The volume per atom and transverse speed of sound of crystals of four elements

Below are calculated values of the volume per atom and transverse speed of sound for 11 crystals of four elements. The method is r2SCAN, and the program is the unnamed code.

```
crystal              volume per atom (Å³)  transverse speed of sound (km/s)
Ca2CdHgS4 (P3m1)                     28.3                             1.483
GaIn5SbP5 (P3m1)                     26.3                             2.526
Cd2SiGeAs4 (I-4)                     24.6                             2.492
SrTaNiAs2 (I-4m2)                    20.7                             1.878
Zr4Ni3PdSn4 (P-43m)                  19.7                             3.082
ZnAlSeN (R3m)                        15.6                             3.415
TaAlNiIr (P4mm)                      13.8                             2.872
Ba2GaSbO6 (P4/mmm)                   13.3                             3.762
SrNb2PbO6 (Fm-3m)                    13.3                             2.928
Al2InFe3Co6 (Immm)                   11.9                             3.572
AlGaCu2O4 (R-3m)                     10.4                             3.643
```

- In most cases, a larger volume per atom goes with a lower transverse speed of sound.
- GaIn5SbP5 does not fit the pattern when set beside SrTaNiAs2. Its volume per atom is larger (26.3 Å³ against 20.7 Å³). Its transverse speed of sound is higher (2.526 km/s against 1.878 km/s).
- Zr4Ni3PdSn4 is another exception. Its volume per atom is larger than that of TaAlNiIr, at 19.7 Å³ against 13.8 Å³. Yet its transverse speed of sound is higher, at 3.082 km/s against 2.872 km/s.
- Among the crystals, 4 contain aluminium. Their mean transverse speed of sound is 3.375 km/s, against 2.593 km/s for the rest.